The table below lists the mean nearest-neighbour distance and density of 8 crystals of space group C222. All values were calculated with PBEsol in Quantum ESPRESSO.

\begin{tabular}{lrr}
\hline
crystal & mean nearest-neighbour distance (Å) & density (g/cm³) \\
\hline
ZrTiNb2Si8 & 2.552 & 5.2 \\
Ti2GeO6 & 1.768 & 2.6 \\
Ti2SiGe3 & 2.575 & 6.3 \\
ZrTi3O8 & 1.938 & 4.2 \\
Mg3Cu3Ag2 & 2.687 & 6.5 \\
Ge2BiSb3Te8 & 2.966 & 6.6 \\
CoAuSn8 & 2.684 & 8.7 \\
Ti2NbSi4Ge2 & 2.560 & 5.7 \\
\hline
\end{tabular}

On the whole, the mean nearest-neighbour distance tends to be larger where the density is higher. CoAuSn8 departs from this tendency: its density is higher than that of Mg3Cu3Ag2 (8.7 g/cm³ against 6.5 g/cm³), yet its mean nearest-neighbour distance is smaller (2.684 Å against 2.687 Å).